## Table of point defects in crystals that contain arsenic: substitution energy and change in volume per atom

The table lists the substitution energy and change in volume per atom of 10 point defects in crystals that contain arsenic. All values were calculated with SevenNet-0 in SevenNet.

| crystal | crystal structure | defect | substitution energy (eV) | change in volume (%) |
|---|---|---|---|---|
| Zn2GeSnAs4 | I-4 | Si-doped, cell of 40 atoms | 0.06 | -1.6 |
| AlGa2As3 | I-4m2 | Si-doped, −1.2% biaxial strain in the (001) plane, cell of 30 atoms | 0.65 | -0.4 |
| GaAl3As4 | P-3m1 | Si-doped, cell of 32 atoms | 0.85 | -0.4 |
| AlGaIn2As4 | R3m | Si-doped, cell of 32 atoms | 0.75 | -0.3 |
| Ga5As3P2 | R3m | Si-doped, cell of 40 atoms | 0.87 | -0.2 |
| In3Sb2As | Imm2 | Te-doped, +2.25% biaxial strain in the (001) plane, cell of 30 atoms | -0.43 | 0.6 |
| Rb3As | P6_3/mmc | Si-doped, cell of 24 atoms | 2.18 | 1.0 |
| GaInSbAs | R3m | Se-doped, cell of 28 atoms | -0.40 | 1.1 |
| Ga3AlAs4 | P-4m2 | Hg-doped, +1% biaxial strain in the (001) plane, cell of 32 atoms | 1.09 | 1.1 |
| In7As6P | R3 | Pb-doped, cell of 28 atoms | 0.61 | 1.7 |

The change in volume per atom ranges from -1.6 % for Si-doped Zn2GeSnAs4 to 1.7 % for Pb-doped In7As6P. For these crystals, the substitution energy cannot be told from the change in volume per atom. No clear relation is found. The crystals that contain indium number 4. A mean change in volume per atom of 0.8 % is found for them, against -0.1 % for the rest. Only neutral defects are treated here. Their energies assume that atoms are exchanged with the pure elements.